Calculations with PET-OMAD-S in UPET have now been completed for 14 crystals of three elements, and the table presents the resulting Debye temperature and elastic constant C44.

```
crystal	structure	elastic Debye temperature (K)	C44 (GPa)
HfTaC2	P4/nmm	511.14	129.27
RbLiS	P4/nmm	280.15	13.78
ZrSiS	P4/nmm	528.56	78.53
RbLaO2	R-3m	405.02	36.95
RbZn4As3	P4/mmm	214.19	13.91
RbGeI3	cubic perovskite	158.04	7.73
CdPb2Te3	P-3m1	153.65	24.33
Cd2HgSe3	I-4m2	164.62	21.70
Na6CdI8	Fm-3m	152.91	7.38
AgPtRh3	R3m	358.98	73.66
Pt2BrN	P-4m2	195.48	16.95
SrAg2Si2	I4/mmm	331.32	55.32
ZnSn2Se3	P-3m1	210.38	27.49
Al4As3P	I-42m	391.10	49.12
```

The table shows a tendency for Debye temperature and elastic constant C44 to increase together, though not without exceptions. One departure from the trend concerns RbLiS and CdPb2Te3. With a Debye temperature of 280.15 K, RbLiS lies above CdPb2Te3 at 153.65 K, but its elastic constant C44, 13.78 GPa, is lower than that of CdPb2Te3, 24.33 GPa. The highest Debye temperature in the table belongs to ZrSiS (528.56 K), the lowest to Na6CdI8 (152.91 K).